# Calculated mean nearest-neighbour distances of crystals of space group Pmm2

We calculated the mean nearest-neighbour distances of 15 crystals of space group Pmm2 with PET-OMat-S+D3(BJ), using UPET 0.3.1, and the results are given below. The mean atomic mass needed no calculation beyond the formula.

| crystal | mean atomic mass (u) | mean nearest-neighbour distance (Å) |
|---|---|---|
| Hg8Te7Se | 161 | 2.7978 |
| Cd8Te7Se | 117 | 2.7804 |
| Zn2CdHgTe2Se2 | 107 | 2.5776 |
| Zn8Te7Se | 93 | 2.5891 |
| Hf2BrN2Cl | 83 | 2.3018 |
| AlGaSbAs | 73 | 2.5265 |
| GaInAsP | 73 | 2.4561 |
| ZnCd3SeS3 | 72 | 2.4509 |
| ZnSn7O8 | 64 | 2.1781 |
| ZrHf3O8 | 63 | 2.0617 |
| Ca2Cd2AsPCl2 | 60 | 2.6467 |
| AlGaAsP | 51 | 2.3907 |
| Zr3HfO8 | 48 | 2.0704 |
| Ta2NbPO10 | 46 | 1.8134 |
| InB3PN3 | 28 | 1.5866 |

As a tendency, crystals with a larger mean nearest-neighbour distance also showed a higher mean atomic mass. One exception was Ca2Cd2AsPCl2: its mean nearest-neighbour distance was larger than that of Hf2BrN2Cl (2.6467 Å against 2.3018 Å), yet its mean atomic mass was lower (60 u against 83 u).